The table lists the volume per atom and band gap of 11 crystals of space group I-4m2 that contain sulfur, calculated with r2SCAN in VASP 6.6.1.

```
crystal     volume per atom (Å³)  band gap (eV)
Be2Cd3Se4S                 23.05           1.50
GeBiSbS4                   23.91           0.00
Sc2GeS4                    20.61           0.55
Zn4CdSe3S2                 22.50           1.78
Mg5Se2S3                   23.96           3.57
Cd5TeSe2S2                 28.62           0.92
Zn2CdSeS2                  22.48           1.82
Mg3Hg2S5                   23.95           1.37
Zn3Se2S                    21.62           2.07
Ga2CuSbS2                  21.90           0.00
Cd5Se2S3                   26.77           1.25
```

For the 7 entries that contain selenium, the mean band gap comes to 1.84 eV. For the rest it is 0.48 eV. The data give no clear trend of volume per atom with band gap.